Values of effective hole mass and maximum zone-centre phonon frequency without LO shift were calculated for 6 crystals that contain zinc using vdW-DF-cx in SIESTA and are tabulated here.

```
crystal     structure  hole mass (mₑ)  max. phonon at Γ, no LO shift (cm⁻¹)
CaZnTe2          R-3m           0.365                                 203.3
ZnSiN2           P3m1           0.611                                 995.1
MgZnSe2          P3m1           0.366                                 297.9
MgZn2CdO4        Amm2           0.565                                 580.0
ZnAl2S4        spinel           0.622                                 448.7
MgZn4Se2S3        R3m           0.368                                 365.0
```

There is a positive tendency: where the maximum zone-centre phonon frequency without LO shift is higher, the effective hole mass is usually larger. ZnSiN2 is an exception to this: its maximum zone-centre phonon frequency without LO shift is higher than that of ZnAl2S4 (995.1 cm⁻¹ against 448.7 cm⁻¹), yet its effective hole mass is smaller (0.611 mₑ against 0.622 mₑ). At 0.622 mₑ, the effective hole mass of ZnAl2S4 is the largest in the set. The effective hole mass of CaZnTe2, 0.365 mₑ, is the smallest.